Here we look at 20 films that contain palladium. For each one, the table gives the work function and mean nearest-neighbour distance, calculated with PBEsol using GPAW 26.7.0.

```
crystal           crystal structure                    film  work function (eV)  mean nearest-neighbour distance (Å)
Lu2InPd2(100)                     –  8 Å, Lu at the surface                3.45                                 2.79
Y2PdPtBi2(11-20)                R3m                   9.4 Å                3.62                                 2.78
LaAl2Pd2(100)                P4/nmm                   4.4 Å                3.84                                 2.57
Hf2Pd(110)                   I4/mmm                   6.9 Å                3.95                                 2.77
LuHfInPd2(100)                    –  8 Å, Hf at the surface                4.03                                 2.76
AuPdSn8(010)                   C222                  11.6 Å                4.10                                 2.77
LiPd2Ge(110)                Heusler                   8.5 Å                4.29                                 2.53
ZnAl4Pd(11-20)                 R-3m                   8.3 Å                4.47                                 2.51
Ag2PdSn(010)                 P2_1/m                   4.7 Å                4.50                                 2.73
NiPdSi2(110)                 P2_1/m                   8.6 Å                4.69                                 2.26
Pd2W5Si5Ge3(100)                  –  8 Å, Pd at the surface                4.69                                 2.58
Zn2PdPt(001)                   Cmcm                   6.1 Å                4.72                                 2.60
NiAuPdSn(11-20)                P3m1                   8.0 Å                4.74                                 2.50
PdSeS(100)                   Pca2_1                  11.5 Å                4.77                                 2.28
NiPd2RuGe2(100)              P4/nmm                   3.6 Å                4.82                                 2.45
NiPdGe2(100)                 Pmn2_1                   3.5 Å                4.87                                 2.44
FePd(10-10)               NiAs type                   4.6 Å                4.90                                 2.51
PdSe2(010)                     Pa-3                  12.5 Å                4.91                                 2.46
Co3Pd(110)                     Pmmm                   8.3 Å                5.10                                 2.41
PdRh(10-10)                       –  9 Å, Rh at the surface                5.41                                 2.65
```

- The work function runs from 3.45 eV for Lu2InPd2(100) up to 5.41 eV for PdRh(10-10).
- The work function and the mean nearest-neighbour distance tend to move in opposite directions: where the work function is larger, the mean nearest-neighbour distance is mostly smaller.
- PdRh(10-10) and NiPdSi2(110) go against this. With 5.41 eV, PdRh(10-10) has the larger work function (for NiPdSi2(110) it is 4.69 eV), but the mean nearest-neighbour distance of PdRh(10-10), 2.65 Å, is larger than that of NiPdSi2(110), 2.26 Å.